### Computed Debye temperature and longitudinal speed of sound across crystals that contain zinc

The table lists the Debye temperature and longitudinal speed of sound of 11 crystals that contain zinc, calculated with MACE-MPA-0 in MACE. Of the quantities shown, the mean atomic mass is the one set by the formula alone.

| crystal | structure | elastic Debye temperature (K) | mean atomic mass (u) | longitudinal speed of sound (km/s) |
|---|---|---|---|---|
| MgZnS2 | R3m | 340.7 | 38 | 5.67 |
| YTaZnRe | F-43m | 238.8 | 130 | 4.08 |
| Li6ZnCd | R-3m | 244.9 | 27 | 3.47 |
| Zn2CdTe2S | Cm | 212.0 | 88 | 3.69 |
| ZnCu2SiSe2S2 | C2 | 296.1 | 55 | 4.77 |
| ZnCuTe2 | P4/mmm | 208.2 | 96 | 3.42 |
| ScZn2PN4 | I-4 | 557.4 | 33 | 7.15 |
| MgZn2CdO4 | Amm2 | 325.4 | 41 | 5.20 |
| SrCaZnN2 | Cmcm | 373.1 | 44 | 5.38 |
| MgZnCd2O4 | P1 | 318.5 | 47 | 5.09 |
| Zn7CuO8 | Amm2 | 368.4 | 41 | 5.63 |

ScZn2PN4 has the highest Debye temperature, 557.4 K, while ZnCuTe2 has the lowest, 208.2 K. In most pairs, the crystal with the higher Debye temperature also has the higher longitudinal speed of sound. The tendency fails for SrCaZnN2 and MgZnS2. Although SrCaZnN2 has the higher Debye temperature, 373.1 K against 340.7 K, its longitudinal speed of sound of 5.38 km/s is lower than the 5.67 km/s of MgZnS2. Not all of these crystals are necessarily makeable, and calculations like these cannot tell. Some exist only on paper.